Below are 9 crystals of four elements with their densities of states near the Fermi level, as calculated in SIESTA with vdW-DF-cx. All geometries were relaxed with rev-vdW-DF2 beforehand. The mean atomic mass is not a calculated result. It follows directly from the formula.

```
crystal     structure  mean atomic mass (u)  DOS within 0.2 eV of the Fermi level (states/eV per atom)
CoPtTeS           R3m                   103                                                       0.87
Au2Rh2CS         P4mm                   107                                                       0.39
PdPtTeS           R3m                   115                                                       0.56
MnPtTeS           R3m                   102                                                       0.43
TaSi4Ge2C3       P3m1                    47                                                       0.37
Si4Ge2SnC3       P3m1                    41                                                       0.22
CrPtTeS           R3m                   102                                                       0.48
TaMoTe2Se2      P-6m2                   115                                                       0.77
SnGeSiC           R3m                    58                                                       0.36
```

On the whole, the density of states near the Fermi level and the mean atomic mass go up together: a higher density of states near the Fermi level tends to come with a higher mean atomic mass. The trend breaks for CoPtTeS and PdPtTeS. CoPtTeS has a density of states near the Fermi level of 0.87 states/eV per atom and PdPtTeS one of 0.56 states/eV per atom, yet the mean atomic mass is 103 u for CoPtTeS and 115 u for PdPtTeS, so lower for CoPtTeS. CoPtTeS comes out with the highest density of states near the Fermi level, at 0.87 states/eV per atom, while Si4Ge2SnC3 has the lowest density of states near the Fermi level, at 0.22 states/eV per atom. The mean density of states near the Fermi level is 0.62 states/eV per atom for the 5 crystals that contain tellurium and 0.34 states/eV per atom for all other crystals in the table.